Comparing volumes per atom in crystals that contain lead

The table below collects the volumes per atom for 18 crystals that contain lead, computed with AM05 in VASP 6.6.1. The mean atomic mass column isn't a calculated result, since it simply follows from the formula.

| crystal | structure | mean atomic mass (u) | volume per atom (Å³) |
|---|---|---|---|
| TlPbI3 | Cmcm | 158 | 41.50 |
| SnPbTe2 | R-3m | 145 | 32.50 |
| CsPbI3 | cubic perovskite | 144 | 50.72 |
| GePb | zinc blende | 140 | 32.23 |
| Pb4TeSeS2 | Cmmm | 137 | 28.73 |
| Pd3Pb2Se2 | R-3m | 127 | 20.86 |
| SnPb4Se2S3 | I4/mmm | 120 | 26.72 |
| Ge2Pb | P-6m2 | 117 | 28.91 |
| Nb6GaPb | Pm-3 | 104 | 17.87 |
| LiGePb | P6_3/mmc | 96 | 22.09 |
| Hf2Pb2N3F3 | Pmmm | 87 | 14.45 |
| ZnPbS2 | R-3m | 84 | 20.45 |
| SnPbO3 | cubic perovskite | 75 | 13.51 |
| NbPbO3 | cubic perovskite | 70 | 13.38 |
| Zr2Pb2N3F3 | Pmmm | 70 | 14.80 |
| ScPb2SbO6 | Fm-3m | 68 | 13.21 |
| Si5Ge6Pb | P3m1 | 65 | 22.98 |
| BaZr2PbO6 | Pmm2 | 62 | 14.61 |

There's a trend here: go to a larger volume per atom and the mean atomic mass tends to be higher too. Not every pair fits. With 22.98 Å³, Si5Ge6Pb has a larger volume per atom than Hf2Pb2N3F3 (14.45 Å³), and still its mean atomic mass of 65 u is lower than that of Hf2Pb2N3F3, 87 u. Nothing in the table has a volume per atom above that of CsPbI3, 50.72 Å³, or below that of ScPb2SbO6, 13.21 Å³.